Unnamed-code calculations at the HISS+SOC level gave the electron affinity and band gap of 6 films with (110) faces shown in the table. Structural relaxation had been carried out beforehand with HSE06.

```
crystal       crystal structure    film  electron affinity (eV)  band gap (eV)
Ba4P2O(110)                Cmce  16.2 Å                   1.267            1.6
GaAlAs2(110)              I-42d  10.0 Å                   4.203            1.6
GaAlSb2(110)              I-42d   4.3 Å                   3.618            2.0
CdSiP2(110)               I-42d  18.0 Å                   4.122            2.1
Mg2SbN3(110)             Cmc2_1   5.1 Å                   3.750            2.5
Bi2SeO6(110)               Ccce  10.7 Å                   3.793            4.2
```

No clear relation between the band gap and the electron affinity can be seen in this table. The largest electron affinity in the table is that of GaAlAs2(110), 4.203 eV, and the smallest is that of Ba4P2O(110), 1.267 eV.